### Calculated change in volume per atom and distance to the site's neighbours of tellurium-doped crystals that contain selenium

Calculations with r2SCAN+rVV10, performed in the unnamed code, provide the change in volume per atom and distance to the site's neighbours of the 9 tellurium-doped crystals that contain selenium gathered in the following table.

| crystal | crystal structure | defect | change in volume (%) | mean distance to neighbours (Å) |
|---|---|---|---|---|
| ThSeO | P4/nmm | Te-doped, cell of 24 atoms | 1.9 | 3.316 |
| PbSe | rock salt | Te-doped, cell of 32 atoms | -0.6 | 3.072 |
| CdSe | rock salt | Te-doped, cell of 54 atoms | 0.8 | 2.930 |
| ZrMoSe4 | P-6m2 | Te-doped, cell of 24 atoms | 1.7 | 2.872 |
| InSe | P6_3/mmc | Te-doped, cell of 32 atoms | 1.5 | 2.801 |
| HfSe2 | CdI2 type | Te-doped, cell of 27 atoms | 1.3 | 2.758 |
| Cu2ZnSnSe4 | I-4 | Te-doped, cell of 32 atoms | 1.0 | 2.737 |
| ReW3SeS7 | P3m1 | Te-doped, cell of 36 atoms | 2.0 | 2.709 |
| Ga3Se2S | P3m1 | Te-doped, cell of 36 atoms | 1.4 | 2.608 |

The change in volume per atom ranges from -0.6 % for Te-doped PbSe to 2.0 % for Te-doped ReW3SeS7. Within this table, the distance to the site's neighbours and the change in volume per atom show no clear relation to each other.